This table gives the effective hole mass and minimum direct gap of 16 crystals of space group P3m1. The values come from r2SCAN calculations run in GPAW 26.7.0. Before these calculations, all structures were relaxed with PBEsol. The column with the mean atomic mass comes from the formula alone.

| crystal | hole mass (mₑ) | minimum direct gap (eV) | mean atomic mass (u) |
|---|---|---|---|
| CsTiTlBr6 | 1.3 | 1.8 | 96.1 |
| LaLuO3 | 1.3 | 4.9 | 72.4 |
| Mg3Zn2CdS6 | 0.7 | 2.6 | 42.4 |
| MgZnCd2O4 | 0.6 | 0.5 | 47.3 |
| BeCd3SeS3 | 0.5 | 1.5 | 65.2 |
| YScN2 | 0.5 | 2.2 | 40.5 |
| MgCd3Se2S2 | 0.4 | 1.5 | 72.9 |
| AlBP2 | 0.4 | 1.6 | 24.9 |
| MgZnSe2 | 0.4 | 2.3 | 61.9 |
| Mg3Zn2CdTe6 | 0.4 | 1.7 | 90.1 |
| Cd4SeS3 | 0.4 | 1.2 | 78.1 |
| MgZn2TeS2 | 0.3 | 1.0 | 57.8 |
| Zn2CdTeS2 | 0.3 | 0.7 | 72.5 |
| Al4Ga2SbAs5 | 0.3 | 0.3 | 62.0 |
| Al3SbAs2 | 0.3 | 1.2 | 58.8 |
| HgCdTe2 | 0.1 | 0.3 | 142.1 |

A larger minimum direct gap tends to go with a larger effective hole mass. The rule does not hold for every pair. Against the trend, the effective hole mass of MgCd3Se2S2 is smaller than that of MgZnCd2O4, at 0.4 mₑ against 0.6 mₑ. This holds although the minimum direct gap of MgCd3Se2S2 is larger, at 1.5 eV against 0.5 eV.